### Volume per atom, net spin moment per atom and density in crystals of space group P-6m2, computed values

For 7 crystals of space group P-6m2, volume per atom, net spin moment per atom and density were computed using PBE in GPAW, and the results are collected below.

| crystal | volume per atom (Å³) | net moment per atom (μB) | density (g/cm³) |
|---|---|---|---|
| Mn2BiI | 26.7 | 0.0 | 6.939 |
| YRu3SiSn | 18.1 | 0.1 | 8.261 |
| MnZnAl9Mo | 16.1 | 0.1 | 3.951 |
| Co3Cu5Ru2 | 12.2 | 0.4 | 9.512 |
| InTlCo2Cu2 | 15.1 | 0.4 | 10.347 |
| Cr3Fe3Sn2 | 14.2 | 0.9 | 8.186 |
| FeNi2 | 11.2 | 1.3 | 8.561 |

Of all entries, FeNi2 has the largest net spin moment per atom (1.3 μB) and Mn2BiI the smallest (0.0 μB). A larger volume per atom tends to come with a smaller net spin moment per atom in this set. Compare Cr3Fe3Sn2 with Co3Cu5Ru2. The volume per atom of Cr3Fe3Sn2 is 14.2 Å³, that of Co3Cu5Ru2 12.2 Å³, and yet the net spin moment per atom of Cr3Fe3Sn2 (0.9 μB) is larger than that of Co3Cu5Ru2 (0.4 μB).